## Transverse speed of sound, elastic constant C33 and Young's modulus in a set of crystals of three elements

Listed below are 10 crystals of three elements together with their transverse speed of sound, elastic constant C33 and Young's modulus, each obtained from a Stillinger-Weber calculation in LAMMPS.

| crystal | structure | transverse speed of sound (km/s) | C33 (GPa) | Young's modulus (GPa) |
|---|---|---|---|---|
| Zn3HgS4 | P3m1 | 2.2 | 123.76 | 69 |
| Cd2HgS3 | P3m1 | 2.5 | 117.93 | 89 |
| CdHgS2 | P3m1 | 2.3 | 115.41 | 83 |
| Zn3HgSe4 | P3m1 | 2.0 | 92.73 | 67 |
| HgCdSe2 | R3m | 1.9 | 91.07 | 64 |
| Cd2TeSe | P3m1 | 2.0 | 86.10 | 62 |
| Hg7Se2S5 | I-4m2 | 1.7 | 85.24 | 60 |
| Zn3HgTe4 | P3m1 | 1.7 | 74.88 | 49 |
| ZnCdTe2 | P3m1 | 1.9 | 73.91 | 54 |
| Hg5Te4Se | I-4 | 1.4 | 59.10 | 41 |

As a rule, though not without exceptions, the crystals with a higher Young's modulus are also those with a higher elastic constant C33. An exception is Cd2HgS3 compared with Zn3HgS4: although the Young's modulus of Cd2HgS3 is higher (89 GPa against 69 GPa), its elastic constant C33 is lower (117.93 GPa against 123.76 GPa). In terms of elastic constant C33, Zn3HgS4 (123.76 GPa) and Hg5Te4Se (59.10 GPa) mark the two ends of the range.